# Silver-doped crystals, maximum atomic spin moment, distance to the site's neighbours and substitution energy

For 12 silver-doped crystals, the table gives the maximum atomic spin moment, distance to the site's neighbours and substitution energy as calculated with r2SCAN in the unnamed code.

```
crystal,crystal structure,defect,max. spin moment of an atom (μB),mean distance to neighbours (Å),substitution energy (eV)
Si2GeO6,C2,"Ag-doped, cell of 36 atoms",0.29,1.993,9.12
GeO2,P4_12_12,"Ag-doped, cell of 24 atoms",0.20,1.958,8.11
SnO2,Pbcn,"Ag-doped, cell of 24 atoms",0.35,2.087,7.18
MgZnO2,P-4m2,"Ag-doped, cell of 32 atoms",0.32,2.194,6.59
CaZnO2,P3m1,"Ag-doped, cell of 48 atoms",0.30,2.232,6.49
MnNiHO3,Cmc2_1,"Ag-doped, cell of 24 atoms",3.36,2.129,5.15
InN,wurtzite,"Ag-doped, cell of 36 atoms",0.38,2.235,4.57
KZnF3,cubic perovskite,"Ag-doped, cell of 40 atoms",0.50,2.169,4.54
ZnO,rock salt,"Ag-doped, cell of 32 atoms",0.31,2.284,3.71
MgGeP2,I-42d,"Ag-doped, cell of 40 atoms",0.12,2.495,2.22
MnGa2Se4,I-4,"Ag-doped, cell of 35 atoms",4.41,2.614,2.19
Fe,fcc,"Ag-doped, cell of 27 atoms",2.96,2.620,1.13
```

Highest value of distance to the site's neighbours: Ag-doped Fe, 2.620 Å. Lowest value: Ag-doped GeO2, 1.958 Å. In most cases, a crystal whose substitution energy is higher has a smaller distance to the site's neighbours. Compare Ag-doped MgZnO2 with Ag-doped MnNiHO3: the substitution energy is 6.59 eV and 5.15 eV, so Ag-doped MgZnO2 has the higher substitution energy. The distance to the site's neighbours of Ag-doped MgZnO2 (2.194 Å) is nevertheless larger than that of Ag-doped MnNiHO3 (2.129 Å). Another counterexample: the substitution energy is higher for Ag-doped CaZnO2 (6.49 eV) than for Ag-doped KZnF3 (4.54 eV), whereas the distance to the site's neighbours is larger for Ag-doped CaZnO2 (2.232 Å) than for Ag-doped KZnF3 (2.169 Å). Averaged over the 7 crystals that contain oxygen, the distance to the site's neighbours is 2.125 Å. Averaged over the others, it is 2.427 Å. Defect energies are for neutral defects, with atoms exchanged with the pure elements.